### Table of minimum direct gap, mean nearest-neighbour distance and ionisation energy for films that contain carbon

For 9 films that contain carbon, we calculated the minimum direct gap, mean nearest-neighbour distance and ionisation energy with PBE, using GPAW. The results are collected in the table below.

| crystal | crystal structure | film | minimum direct gap (eV) | mean nearest-neighbour distance (Å) | ionisation energy (eV) |
|---|---|---|---|---|---|
| BaCd2TeC(11-20) | P3m1 | 4.4 Å | 0.80 | 2.51 | 3.40 |
| NaC(110) | I4_1/acd | 4.8 Å | 3.72 | 1.88 | 4.63 |
| HfC(110) | zinc blende | 14.3 Å | 0.39 | 2.15 | 3.15 |
| VGaC2(10-10) | P6_3mc | 8.6 Å | 0.22 | 1.89 | 3.83 |
| Si6GeC(11-20) | P3m1 | 9.2 Å | 0.61 | 2.18 | 4.93 |
| Ge3C(11-20) | – | 7 Å, Ge at the surface | 0.49 | 2.10 | 4.48 |
| CO2(100) | P4_12_12 | 8.2 Å | 5.17 | 1.31 | 9.33 |
| Al2TeC(11-20) | R3m | 5.5 Å | 0.22 | 2.11 | 4.36 |
| SiC2(11-20) | P3m1 | 5.9 Å | 0.52 | 1.63 | 5.07 |

The ionisation energy ranges from 3.15 eV for HfC(110) to 9.33 eV for CO2(100). As a rule, the ionisation energy tends to be lower where the mean nearest-neighbour distance is larger. Compare Si6GeC(11-20) and VGaC2(10-10): Si6GeC(11-20) has a larger mean nearest-neighbour distance, 2.18 Å against 1.89 Å, and still its ionisation energy of 4.93 eV is higher than the 3.83 eV of VGaC2(10-10).